The table lists density, volume per atom and formation energy for 9 crystals of four elements, all calculated with PBEsol in VASP 6.6.1.

```
crystal	structure	density (g/cm³)	volume per atom (Å³)	formation energy (eV/atom)
HfTaW2N4	Cm	15.4	10.532	-1.021
ThLaPt4Si4	Cmmm	11.8	17.730	-1.077
PdPtSiGe	Cm	10.9	15.354	-0.600
Si5Ge4Pb3C4	Pm	6.6	17.424	0.451
MgCd2Hg3Se6	P3m1	6.5	28.268	-0.483
HfNbAl4C5	R3m	5.8	11.416	-0.349
La4LuSc3Si4	C2/m	5.5	24.706	-0.621
Al2In4Sb3As3	P3m1	5.2	29.604	-0.144
K10Au2AsP3	P3m1	3.1	32.125	-0.384
```

- With 15.4 g/cm³, HfTaW2N4 has the highest density in the table, while K10Au2AsP3 has the lowest, 3.1 g/cm³.
- A tendency is clear: where the density is higher, the volume per atom is mostly smaller.
- Compare ThLaPt4Si4 with HfNbAl4C5: ThLaPt4Si4 has the higher density, 11.8 g/cm³ against 5.8 g/cm³, and still its volume per atom (17.730 Å³) is larger than that of HfNbAl4C5 (11.416 Å³).
- The density hardly separates Si5Ge4Pb3C4 (6.6 g/cm³) from MgCd2Hg3Se6 (6.5 g/cm³). Their volume per atom, however, does: 17.424 Å³ for Si5Ge4Pb3C4 and 28.268 Å³ for MgCd2Hg3Se6.